## Calculated formation energy and basal-plane product of resistivity and mean free path of crystals that contain aluminium

For 10 crystals that contain aluminium, the table gives the formation energy and basal-plane product of resistivity and mean free path. These are calculated values, obtained with PBE in Quantum ESPRESSO.

| crystal | structure | formation energy (eV/atom) | basal-plane product of resistivity and mean free path (×10⁻¹⁶ Ω m²) |
|---|---|---|---|
| AlRu | CsCl type | -0.64 | 5.756 |
| Al3Cu | R-3m | -0.06 | 6.700 |
| AlAg | P4/mmm | -0.02 | 7.883 |
| Sc2AlRu3 | P-3m1 | -0.54 | 10.787 |
| AlB2 | P6/mmm | -0.04 | 10.792 |
| Al2Co | I4/mmm | -0.39 | 13.101 |
| Hf2AlCu | P3m1 | -0.03 | 13.385 |
| Al3Ru2 | I4/mmm | -0.68 | 13.866 |
| HfAl3 | I4/mmm | -0.39 | 15.149 |
| AlWN2 | P3m1 | -0.59 | 16.522 |

The basal-plane product of resistivity and mean free path and the formation energy do not show any clear connection across these crystals.